Here we look at 6 crystals of space group P-4m2. For each one, the table gives the formation energy and mean nearest-neighbour distance, calculated with r2SCAN using VASP.

| crystal | formation energy (eV/atom) | mean nearest-neighbour distance (Å) |
|---|---|---|
| ZrTiS4 | -1.334 | 2.48 |
| Pt2NCl | 0.262 | 2.14 |
| GaAs3N4 | 0.688 | 1.98 |
| Ca3Hf3Si2C2 | -0.267 | 2.44 |
| Ca3Hf3Sn2C2 | -0.432 | 2.50 |
| Ca3Hf3Ge2C2 | -0.347 | 2.45 |

As a rule, crystals with a larger mean nearest-neighbour distance have a lower formation energy, though the rule does not hold in every case. We can see an exception when we compare Ca3Hf3Sn2C2 with ZrTiS4. Ca3Hf3Sn2C2 has the larger mean nearest-neighbour distance (2.50 Å against 2.48 Å), and yet its formation energy of -0.432 eV/atom is higher than the -1.334 eV/atom of ZrTiS4. The formation energy spans a range from -1.334 eV/atom for ZrTiS4 up to 0.688 eV/atom for GaAs3N4. These are the lowest and highest values in the table. For ZrTiS4 the mean nearest-neighbour distance is 2.48 Å, and for Ca3Hf3Sn2C2 it is 2.50 Å, which is very close. The formation energy of the two is not close at all: -1.334 eV/atom compared with -0.432 eV/atom.

Calculations like these cannot show whether all of the crystals can be made, and some of them have so far existed only on paper.